The table gives formation energy, minimum direct gap and volume per atom for 6 crystals that contain silver, calculated with PBEsol in Quantum ESPRESSO. Mean atomic mass needs no calculation and is derived from the formula.

| crystal | structure | formation energy (eV/atom) | minimum direct gap (eV) | mean atomic mass (u) | volume per atom (Å³) |
|---|---|---|---|---|---|
| Li2AgCl3 | Immm | -1.38 | 3.502 | 38.02 | 18.0 |
| KY2AgO4 | C2/m | -2.50 | 2.480 | 48.60 | 14.8 |
| AgIO3 | P6_3 | -0.32 | 2.059 | 56.55 | 16.2 |
| YAgTe2 | P3m1 | -0.87 | 1.513 | 112.99 | 30.5 |
| AlAgTe2 | I-42d | -0.28 | 1.086 | 97.51 | 30.0 |
| Ag2GeS3 | Cc | -0.23 | 0.295 | 64.09 | 21.5 |

A higher mean atomic mass tends to go with a larger volume per atom, though not without exceptions. KY2AgO4 and Li2AgCl3 go against this tendency. The mean atomic mass of KY2AgO4 is 48.60 u and that of Li2AgCl3 is 38.02 u, but the volume per atom of KY2AgO4, 14.8 Å³, is smaller than that of Li2AgCl3, 18.0 Å³. Volume per atom ranges from 14.8 Å³ for KY2AgO4 to 30.5 Å³ for YAgTe2.